This table holds 17 sheets that contain arsenic. Each row gives the mean nearest-neighbour distance and energy above the bulk, calculated with MACE-MPA-0+D3(BJ) in MACE.

\begin{tabular}{lrrr}
\hline
crystal & form & mean nearest-neighbour distance (Å) & energy above the bulk (J/m²) \\
\hline
VAsO5 & single layer & 1.7246 & 0.21 \\
As2S3 & single layer & 2.2845 & 0.34 \\
Cd2AsPSe6 & 2 layers & 2.3854 & 0.35 \\
As2Se3 & 2 layers & 2.5355 & 0.35 \\
ScVAs2Br2 & 2 layers & 2.5299 & 0.39 \\
BiAsN2F2 & single layer & 1.8385 & 0.41 \\
CaAsTe3 & 2 layers & 2.7155 & 0.41 \\
Sb4AsTe4Br & single layer & 2.9019 & 0.43 \\
Bi4AsTe4Cl & single layer & 3.0381 & 0.43 \\
As2O3 & single layer & 1.8145 & 0.43 \\
BiAsTe2Se & single layer & 2.9130 & 0.44 \\
HfTiAs2Br2 & 2 layers & 2.6081 & 0.52 \\
Ge2AsP & 2 layers & 2.4012 & 0.55 \\
ZrAsBr & single layer & 2.6992 & 0.56 \\
Ge3As2P & 2 layers & 2.4037 & 0.58 \\
GePbAs2 & single layer & 2.5815 & 0.65 \\
AsPO4 & 3 layers & 1.5954 & 0.84 \\
\hline
\end{tabular}

At the top of the energy above the bulk scale stands AsPO4, with 0.84 J/m². At the bottom stands VAsO5, with 0.21 J/m². In this table the energy above the bulk and the mean nearest-neighbour distance show no clear relation. The mean energy above the bulk is 0.59 J/m² for the 3 crystals that contain germanium and 0.44 J/m² for all others.